### Results for crystals that contain titanium: calculated maximum zone-centre phonon frequency without LO shift, density of states near the Fermi level and minimum optical phonon frequency

Listed below are the maximum zone-centre phonon frequency without LO shift, density of states near the Fermi level and minimum optical phonon frequency of 6 crystals that contain titanium, as obtained from calculations at the PBE level with GPAW 26.7.0.

```
crystal           max. phonon at Γ, no LO shift (cm⁻¹)  DOS within 0.2 eV of the Fermi level (states/eV per atom)  min. optical phonon at Γ (cm⁻¹)
TiAl6W (P4/mmm)                                 363.95                                                      0.351                            128.1
TiRu2Mo (P4/mmm)                                274.78                                                      0.784                            126.4
TiNbGe4 (F222)                                  277.60                                                      0.356                             89.0
TiMoGe2 (P-6m2)                                 308.18                                                      0.589                            115.8
HfTi2C3 (I4/mmm)                                666.76                                                      0.143                            175.1
TiMoCS (P-6m2)                                  650.65                                                      0.465                             85.2
```

For most pairs of crystals in the table, the one with the higher density of states near the Fermi level has the lower maximum zone-centre phonon frequency without LO shift. One departure from the trend concerns TiMoGe2 and TiNbGe4. With 0.589 states/eV per atom against 0.356 states/eV per atom, TiMoGe2 has the higher density of states near the Fermi level, but its maximum zone-centre phonon frequency without LO shift (308.18 cm⁻¹) is higher than that of TiNbGe4 (277.60 cm⁻¹). The highest density of states near the Fermi level in the table belongs to TiRu2Mo, with 0.784 states/eV per atom. At the other end of the range lies HfTi2C3, with 0.143 states/eV per atom.